We computed the band gaps of 11 crystals that contain cadmium at the AM05 level in Quantum ESPRESSO, and the table gathers the values. Before the calculations reported here, each structure was relaxed with PBEsol. We include the mean atomic mass for reference. It is obtained from the formula, not computed.

```
crystal       structure  band gap (eV)  mean atomic mass (u)
MgCdHF3            Cmcm            4.2                  32.5
CdCO3              R-3c            2.8                  34.5
Mg2CdS3           I-4m2            2.4                  42.9
ZnCdO2             P3m1            0.0                  52.4
ZnCdSeS            P3m1            1.1                  72.2
Zn2Cd2TeS3           Pm            0.7                  72.4
CaZnCdSe3          P3m1            1.0                  75.8
Cs2CdPbCl6        Fm-3m            2.4                  79.8
Mg2Cd4Te3Se3       P3m1            0.6                  93.2
CdCu2GeTe4         Fmm2            0.0                 102.8
Cd2Pb3SeS4          R3m            0.5                 105.4
```

Crystals with a higher mean atomic mass mostly show a smaller band gap, although not every pair need follow this. The trend does not hold for Cs2CdPbCl6 and ZnCdO2. Although the mean atomic mass of Cs2CdPbCl6 is higher (79.8 u versus 52.4 u), its band gap (2.4 eV) is larger than that of ZnCdO2 (0.0 eV). Of the crystals listed, 3 contain tellurium. Their band gap averages 0.4 eV, against 1.8 eV for the remaining ones.

As is common with AM05, the calculated band gaps tend to be smaller than those found in measurements.